### Computed maximum shift of a host atom and defect formation energy of point defects in crystals that contain iridium

We calculated the maximum shift of a host atom and defect formation energy of 15 point defects in crystals that contain iridium with PET-OMAD-S, using UPET 0.3.1, and collected the results in the table below.

| crystal | crystal structure | defect | max. shift of a host atom (Å) | defect formation energy (eV) |
|---|---|---|---|---|
| SrCaIr3O8 | R3m | Ca-on-Ir antisite, cell of 26 atoms | 0.28 | −4.497 |
| La8Pt5Ir | I-4 | Ir-on-Pt antisite (site 2 of 2), cell of 28 atoms | 0.13 | 0.704 |
| NbIrRu2 | P4/mmm | Ru-on-Ir antisite, cell of 32 atoms | 0.01 | 0.797 |
| Ir2RuWO8 | Cmmm | Ir vacancy, cell of 23 atoms | 0.23 | 0.929 |
| Sr3Ir2O7 | Ccce | Ir vacancy, cell of 47 atoms | 0.71 | 1.191 |
| LaIr3Ge2 | P6/mmm | Ge vacancy, cell of 35 atoms | 0.14 | 1.953 |
| LaIrSi3 | I4mm | Si vacancy (5-fold site), cell of 44 atoms | 0.22 | 1.995 |
| PtIrSi2 | P2_1/m | Ir interstitial, cell of 33 atoms | 0.36 | 2.186 |
| Al5Cu2AgIr2 | Cm | Al vacancy (next to 2 Ag, 2 Al, 3 Cu and 3 Ir), cell of 29 atoms | 0.31 | 2.267 |
| Ti5Ir6Mo | Pm | Ir vacancy (site 4 of 6), cell of 23 atoms | 0.21 | 2.352 |
| Li2InIr | F-43m | In vacancy, cell of 31 atoms | 0.85 | 2.512 |
| Nb3Ir | Pm-3n | Ir vacancy, cell of 31 atoms | 0.01 | 2.853 |
| PtIrW2 | Pmm2 | Pt vacancy, cell of 31 atoms | 0.07 | 3.502 |
| HfIr3 | Cu3Au type | Ir-on-Hf antisite, cell of 32 atoms | 0.06 | 4.571 |
| IrO2 | P4_2/mnm | O interstitial, cell of 25 atoms | 0.70 | 4.621 |

Of all the crystals listed, the O interstitial in IrO2 has the highest defect formation energy at 4.621 eV, while the Ca-on-Ir antisite in SrCaIr3O8 has the lowest at −4.497 eV. The defect formation energy does not follow the maximum shift of a host atom in any obvious way here.

The energies below are for neutral defects, with the pure elements as the reference for atoms added or removed.